Calculated with optB88-vdW in SIESTA, the Fermi velocity, lattice parameter a and density of states near the Fermi level of 7 crystals of the CdI2 type are collected in the table below. The mean atomic mass is not a calculated result but follows from the formula.

| crystal | mean atomic mass (u) | mean Fermi velocity (×10⁵ m/s) | a (Å) | DOS within 0.2 eV of the Fermi level (states/eV per atom) |
|---|---|---|---|---|
| IrTe2 | 149.14 | 5.0 | 3.992 | 0.7 |
| HfTe2 | 144.56 | 3.8 | 3.999 | 0.2 |
| Ag2Pt | 136.94 | 8.7 | 2.852 | 0.4 |
| TaSe2 | 112.96 | 4.6 | 3.540 | 0.6 |
| Cu2Pt | 107.39 | 8.4 | 2.698 | 0.4 |
| SiTe2 | 94.43 | 4.7 | 3.870 | 0.5 |
| PdSe2 | 88.12 | 5.2 | 3.801 | 0.4 |

Of all entries, HfTe2 shows the largest lattice parameter a and Cu2Pt the smallest, with 3.999 Å and 2.698 Å respectively. Taken over the whole table, a smaller lattice parameter a is mostly found together with a higher Fermi velocity. An exception is IrTe2 against TaSe2: IrTe2 has the higher Fermi velocity of the two (5.0 ×10⁵ m/s against 4.6 ×10⁵ m/s), yet its lattice parameter a of 3.992 Å is larger than that of TaSe2 (3.540 Å).